The table lists 15 crystals of space group Cmmm. For each, it gives the density and net spin moment per atom. All values were calculated with PBE in VASP.

| crystal | density (g/cm³) | net moment per atom (μB) |
|---|---|---|
| NbCrO4 | 5.255 | 0.50 |
| VCrO4 | 4.702 | 0.50 |
| MnFe2 | 8.232 | 1.73 |
| CoCu | 8.797 | 0.81 |
| CrNiPdPt | 12.416 | 0.59 |
| Al2CoNiRu2 | 8.173 | 0.15 |
| La2TiAl3O9 | 5.765 | 0.07 |
| TaNb2VO8 | 6.486 | 0.28 |
| Mn2Zn2N | 6.402 | 0.00 |
| Fe7Pd | 8.489 | 2.17 |
| Ni3Cu | 8.858 | 0.39 |
| Li2CoCl4 | 2.617 | 0.43 |
| Al6CoPt5 | 11.540 | 0.07 |
| TaCrO4 | 7.411 | 0.50 |
| CoCu2Ag | 9.204 | 0.38 |

The top value of the net spin moment per atom belongs to Fe7Pd: 2.17 μB. The bottom value belongs to Mn2Zn2N: 0.00 μB. There is no clear trend between the density and the net spin moment per atom. High and low values are mixed. The density of MnFe2 is 8.232 g/cm³. The density of Al2CoNiRu2 is 8.173 g/cm³, nearly the same. The net spin moment per atom is 1.73 μB for MnFe2 and 0.15 μB for Al2CoNiRu2. Volumes from PBE tend to be a little too large. Densities are then a little too low.